This table reports the mean nearest-neighbour distance and shear modulus of 8 crystals that contain aluminium, calculated with PET-OMAD-S using UPET 0.3.1. As for the mean atomic mass, it is fixed by the formula and does not depend on the calculations.

| crystal | structure | mean nearest-neighbour distance (Å) | shear modulus (GPa) | mean atomic mass (u) |
|---|---|---|---|---|
| AlInTe2 | I4/mcm | 2.82 | 16 | 99 |
| Li2Al3AgTe6 | P31m | 2.74 | 12 | 81 |
| Al7InSb7As | Cm | 2.61 | 28 | 77 |
| AlGa3SbAs3 | Pmm2 | 2.49 | 34 | 73 |
| AlGa7As5P3 | Pm | 2.39 | 39 | 61 |
| Al2AsP | Cc | 2.39 | 39 | 40 |
| AlGa3PN3 | P3m1 | 1.98 | 69 | 39 |
| AlInB3N5 | Cm | 1.66 | 145 | 24 |

Crystals with a larger mean nearest-neighbour distance tend to have a lower shear modulus. Compared with Li2Al3AgTe6, AlInTe2 has a larger mean nearest-neighbour distance (2.82 Å vs. 2.74 Å) and still a higher shear modulus (16 GPa vs. 12 GPa), contrary to the trend. The lowest shear modulus is found for Li2Al3AgTe6 (12 GPa), the highest shear modulus for AlInB3N5 (145 GPa).

From calculations of this kind alone, it is not clear that all of these crystals can be made, and some exist only on paper.